### Density, formation energy and volume per atom of crystals that contain gold

Listed: density, formation energy and volume per atom of 6 crystals that contain gold, computed with vdW-DF-cx in SIESTA 5.4.2. The mean atomic mass column is fixed by composition and is not a result of the calculations.

```
crystal                density (g/cm³)  formation energy (eV/atom)  mean atomic mass (u)  volume per atom (Å³)
La4Al12CuAgAu2 (I4mm)             5.84                       −0.55                  72.2                 20.52
Mn3InAuO8 (Cm)                    6.91                       −1.60                  46.5                 11.18
AuSn2Sb (P-3m1)                   8.61                        0.00                 139.0                 26.80
Cu5Au3Sb8 (P-3m1)                 9.23                        0.09                 117.7                 21.17
In2Ag3Au3Sn (P3m1)               10.36                        0.08                 140.3                 22.50
Ag5Au4Sb3 (P3m1)                 11.96                        0.06                 141.0                 19.59
```

The density ranges from 5.84 g/cm³ for La4Al12CuAgAu2 to 11.96 g/cm³ for Ag5Au4Sb3. A higher mean atomic mass mostly goes with a higher density here.

Against this trend, the density of La4Al12CuAgAu2 (5.84 g/cm³) is lower than that of Mn3InAuO8 (6.91 g/cm³), even though the mean atomic mass of La4Al12CuAgAu2 (72.2 u) is higher than that of Mn3InAuO8 (46.5 u). La4Al12CuAgAu2 has the heavier atoms but is still less dense than Mn3InAuO8. Its atoms take up more room (20.52 Å³ against 11.18 Å³ per atom), and density is mean atomic mass over volume per atom. That explains the difference.